We look at 7 crystals of space group Pm. Their Poisson's ratio, Debye temperature, volume per atom and estimated Vickers hardness were calculated with PET-OMat-S. The code was UPET.

```
crystal        Poisson's ratio  elastic Debye temperature (K)  volume per atom (Å³)  estimated Vickers hardness (GPa)
Si2Ge5C5                 0.209                         621.32                13.425                                15
Al2Ga4As5N               0.253                         351.37                21.026                                 6
Ge5SnN8                  0.295                         505.29                13.401                                10
Al2Ga2Sb2AsP             0.252                         305.02                26.089                                 5
Al4SbAs2P                0.264                         364.94                24.336                                 5
AlGaSbAs                 0.250                         293.32                26.871                                 5
Al4Ga2Sb3AsP2            0.256                         321.63                25.750                                 5
```

There is a tendency here. A higher Debye temperature mostly means a smaller volume per atom. The tendency does not hold for Si2Ge5C5 and Ge5SnN8. The Debye temperature is 621.32 K for Si2Ge5C5 and 505.29 K for Ge5SnN8. The volume per atom is 13.425 Å³ for Si2Ge5C5 and 13.401 Å³ for Ge5SnN8, so larger for Si2Ge5C5. The largest volume per atom in the table belongs to AlGaSbAs. The smallest belongs to Ge5SnN8.